Calculations with LDA in VASP 6.6.1 were carried out for 7 point defects in crystals that contain indium. The table lists the resulting maximum shift of a host atom and defect formation energy.

\begin{tabular}{lrrrr}
\hline
crystal & crystal structure & defect & max. shift of a host atom (Å) & defect formation energy (eV) \\
\hline
AlGa3In2Sb6 & P3m1 & Al-on-In antisite (site 1 of 2), cell of 36 atoms & 0.1 & -0.2 \\
GaInSb2 & P3m1 & In-on-Ga antisite (site 3 of 3), cell of 36 atoms & 0.2 & 0.0 \\
InN & wurtzite & Cu interstitial, cell of 37 atoms & 0.2 & 2.6 \\
In6Sb2As3P & Pmm2 & Cu interstitial, cell of 25 atoms & 0.2 & 1.5 \\
InP & zinc blende & P vacancy, cell of 31 atoms & 0.3 & 2.8 \\
In3As2N & P3m1 & N-on-As antisite (site 2 of 2), cell of 24 atoms & 0.3 & 0.4 \\
AlGaIn4As6 & Cm & In vacancy (site 1 of 4), cell of 35 atoms & 0.5 & 3.2 \\
\hline
\end{tabular}

Crystals with a higher defect formation energy generally had a larger maximum shift of a host atom as well. Against the tendency, the Cu interstitial in InN shows a higher defect formation energy than the N-on-As antisite in In3As2N (2.6 eV vs. 0.4 eV), while its maximum shift of a host atom is smaller (0.2 Å vs. 0.3 Å). The highest defect formation energy in the table belonged to the In vacancy in AlGaIn4As6, at 3.2 eV, and the lowest to the Al-on-In antisite in AlGa3In2Sb6, at -0.2 eV.